This table gives maximum atomic spin moments for 11 crystals of space group Cmmm that contain oxygen. Calculations done in VASP at the HSE06 level. Before these runs, all structures were relaxed with r2SCAN. Not computed: mean atomic mass. It is fixed by the formula.

| crystal | max. spin moment of an atom (μB) | mean atomic mass (u) |
|---|---|---|
| Ca4TiRuO8 | 1.50 | 31 |
| Sr4Fe4O11 | 4.13 | 39 |
| SrNi2O3 | 0.00 | 42 |
| Sr4TiRuO8 | 1.51 | 45 |
| BaMn3O4 | 4.30 | 46 |
| BaNi3O4 | 1.62 | 47 |
| TiTaO4 | 0.79 | 49 |
| TaFeO4 | 4.26 | 50 |
| Ta2NiO6 | 1.73 | 57 |
| Ba4TiRuO8 | 1.49 | 59 |
| TiRuPb4O8 | 1.50 | 79 |

For maximum atomic spin moment, BaMn3O4 is at the top with 4.30 μB and SrNi2O3 at the bottom with 0.00 μB. Checked maximum atomic spin moment against mean atomic mass. No clear relation in this set.